Crystals of space group Cm: calculated volume per atom and band gap

Calculations with PBEsol in Quantum ESPRESSO have given us the volume per atom and band gap of 6 crystals of space group Cm, which are set out in the table below. We list the mean atomic mass only for reference, since it follows from the chemical formula and not from the calculations.

| crystal | volume per atom (Å³) | band gap (eV) | mean atomic mass (u) |
|---|---|---|---|
| YAl2GaN4 | 12.44 | 2.119 | 33.6 |
| NaLaZr2O6 | 13.86 | 3.412 | 44.0 |
| TaNb5N10 | 12.65 | 0.758 | 49.1 |
| GaIn4BN6 | 12.57 | 0.598 | 52.0 |
| Nb3AsP2 | 16.09 | 0.000 | 69.3 |
| Ta2Nb3CN4 | 10.74 | 0.000 | 70.9 |

Taking the mean band gap separately, we obtain 0.253 eV for the 3 crystals that contain niobium and 2.043 eV for all others. In most cases, the crystals whose band gap is larger are those whose mean atomic mass is lower. This tendency does not hold everywhere. NaLaZr2O6 has a larger band gap than YAl2GaN4 (3.412 eV against 2.119 eV), yet its mean atomic mass of 44.0 u is higher than the 33.6 u of YAl2GaN4.

The band gaps obtained with PBEsol generally fall short of measured values.